Maximum gap near the Fermi level, distance to the site's neighbours and substitution energy of arsenic-doped crystals

The table below lists the maximum gap near the Fermi level, distance to the site's neighbours and substitution energy of 11 arsenic-doped crystals, all calculated with PBE+D3(BJ) in GPAW.

```json
[
  {"crystal": "ZrHfS4", "crystal structure": "P-3m1", "defect": "As-doped, +1.5% biaxial strain in the (0001) plane, cell of 24 atoms", "max. gap near the Fermi level (eV)": 0.24, "mean distance to neighbours (Å)": 2.6913, "substitution energy (eV)": 2.86},
  {"crystal": "WMoS4", "crystal structure": "P-6m2", "defect": "As-doped, cell of 24 atoms", "max. gap near the Fermi level (eV)": 0.45, "mean distance to neighbours (Å)": 2.5334, "substitution energy (eV)": 2.18},
  {"crystal": "W2Se3S", "crystal structure": "P3m1", "defect": "As-doped, cell of 24 atoms", "max. gap near the Fermi level (eV)": 0.52, "mean distance to neighbours (Å)": 2.5334, "substitution energy (eV)": 1.97},
  {"crystal": "Sn2SeS3", "crystal structure": "P3m1", "defect": "As-doped, cell of 24 atoms", "max. gap near the Fermi level (eV)": 0.21, "mean distance to neighbours (Å)": 2.6921, "substitution energy (eV)": 1.84},
  {"crystal": "GaS", "crystal structure": "R-3m", "defect": "As-doped, +2.4% biaxial strain in the (0001) plane, cell of 64 atoms", "max. gap near the Fermi level (eV)": 0.73, "mean distance to neighbours (Å)": 2.4333, "substitution energy (eV)": 1.75},
  {"crystal": "W2SeS3", "crystal structure": "P3m1", "defect": "As-doped, cell of 24 atoms", "max. gap near the Fermi level (eV)": 0.49, "mean distance to neighbours (Å)": 2.5497, "substitution energy (eV)": 1.59},
  {"crystal": "GaInSeS", "crystal structure": "R3m", "defect": "As-doped, cell of 28 atoms", "max. gap near the Fermi level (eV)": 0.58, "mean distance to neighbours (Å)": 2.4498, "substitution energy (eV)": 1.45},
  {"crystal": "Ga2In2TeSe3", "crystal structure": "P3m1", "defect": "As-doped, cell of 32 atoms", "max. gap near the Fermi level (eV)": 0.22, "mean distance to neighbours (Å)": 2.5932, "substitution energy (eV)": 1.44},
  {"crystal": "GaInTeSe", "crystal structure": "R3m", "defect": "As-doped, −2.4% biaxial strain in the (0001) plane, cell of 28 atoms", "max. gap near the Fermi level (eV)": 0.48, "mean distance to neighbours (Å)": 2.5966, "substitution energy (eV)": 1.36},
  {"crystal": "MoTeSe", "crystal structure": "P-6m2", "defect": "As-doped, cell of 24 atoms", "max. gap near the Fermi level (eV)": 0.21, "mean distance to neighbours (Å)": 2.5502, "substitution energy (eV)": 1.11},
  {"crystal": "W4Te3Se5", "crystal structure": "P3m1", "defect": "As-doped, cell of 36 atoms", "max. gap near the Fermi level (eV)": 0.23, "mean distance to neighbours (Å)": 2.5509, "substitution energy (eV)": 0.63}
]
```

On the whole, crystals with a larger maximum gap near the Fermi level tend to have a smaller distance to the site's neighbours, although the trend is not without exceptions. A counterexample is As-doped ZrHfS4, whose maximum gap near the Fermi level (0.24 eV) is larger than that of As-doped MoTeSe (0.21 eV) but whose distance to the site's neighbours (2.6913 Å) is larger than the value for As-doped MoTeSe (2.5502 Å). As-doped GaInTeSe and As-doped W4Te3Se5 also go against the tendency: As-doped GaInTeSe has the larger maximum gap near the Fermi level (0.48 eV against 0.23 eV), yet its distance to the site's neighbours is larger than that of As-doped W4Te3Se5 (2.5966 Å against 2.5509 Å). The 7 crystals that contain sulfur have a mean maximum gap near the Fermi level of 0.46 eV, compared with 0.28 eV for the others. All defects are taken as neutral, with energies referred to atoms exchanged with the pure elements.